### Worked example with crystals of space group P-31m that contain arsenic: lattice parameter c, density and mean nearest-neighbour distance

The table below lists the lattice parameter c, density and mean nearest-neighbour distance of 8 crystals of space group P-31m that contain arsenic, all calculated with MACE-MPA-0 in MACE.

| crystal | c (Å) | density (g/cm³) | mean nearest-neighbour distance (Å) |
|---|---|---|---|
| Zr10SiSb6As | 5.87 | 7.60 | 2.841 |
| PbAs2O6 | 5.59 | 6.27 | 1.954 |
| SrAs2O6 | 5.49 | 4.75 | 1.944 |
| HgAs2O6 | 5.13 | 6.80 | 1.930 |
| CdAs2O6 | 5.02 | 5.65 | 1.921 |
| PdAs2O6 | 4.76 | 5.86 | 1.914 |
| MnAs2O6 | 4.85 | 4.99 | 1.912 |
| NiAs2O6 | 4.56 | 5.47 | 1.892 |

Looking down the column, Zr10SiSb6As has the largest lattice parameter c in the table (5.87 Å), while NiAs2O6 has the smallest (4.56 Å). One trend stands out: when the mean nearest-neighbour distance is larger, the lattice parameter c is in most cases larger too. Not every pair follows it. Compare PdAs2O6 and MnAs2O6: the mean nearest-neighbour distance of PdAs2O6 is 1.914 Å, that of MnAs2O6 is 1.912 Å, but for the lattice parameter c we find 4.76 Å for PdAs2O6 and 4.85 Å for MnAs2O6, so the lattice parameter c of PdAs2O6 is smaller.